Calculated quantities: density of states near the Fermi level and formation energy. Set: 13 crystals that contain nickel. Method: PBEsol. Program: GPAW 26.7.0. The mean atomic mass is not a calculated result. It follows directly from the chemical formula.

| crystal | structure | DOS within 0.2 eV of the Fermi level (states/eV per atom) | formation energy (eV/atom) | mean atomic mass (u) |
|---|---|---|---|---|
| NiGe | zinc blende | 0.52 | 0.311 | 65.7 |
| NiSnSb2 | R3m | 0.63 | 0.110 | 105.2 |
| NiW | Pmm2 | 0.90 | 0.077 | 121.3 |
| Co3Ni3PtW | P-4m2 | 1.07 | -0.045 | 91.5 |
| GaNi3Hg2 | P4/mmm | 0.52 | -0.087 | 107.8 |
| FeNiAs | P-62m | 0.82 | -0.172 | 63.2 |
| V2NiIrSi2 | R3m | 0.76 | -0.220 | 68.2 |
| Co2NiPtGe4 | Pm | 0.33 | -0.377 | 82.8 |
| NiPd2Sn | Pmmn | 0.50 | -0.389 | 97.6 |
| LiNiSe2S2 | P2/m | 0.55 | -0.453 | 47.9 |
| NiPt3Si3Ge | Pm | 0.28 | -0.619 | 100.1 |
| Al3NiCuRh | P4mm | 0.31 | -0.652 | 51.0 |
| Al4Ni3Pt | P4/mmm | 0.41 | -0.728 | 59.9 |

Of all entries, Co3Ni3PtW has the highest density of states near the Fermi level, 1.07 states/eV per atom, and NiPt3Si3Ge the lowest, 0.28 states/eV per atom. In general, where the formation energy is higher, the density of states near the Fermi level is higher too. Compare NiGe (formation energy 0.311 eV/atom, density of states near the Fermi level 0.52 states/eV per atom) with FeNiAs (formation energy -0.172 eV/atom, density of states near the Fermi level 0.82 states/eV per atom). Here the crystal with the higher formation energy has the lower density of states near the Fermi level. Of the crystals in the table, 3 contain germanium. Their mean density of states near the Fermi level is 0.38 states/eV per atom, compared with 0.65 states/eV per atom for the others.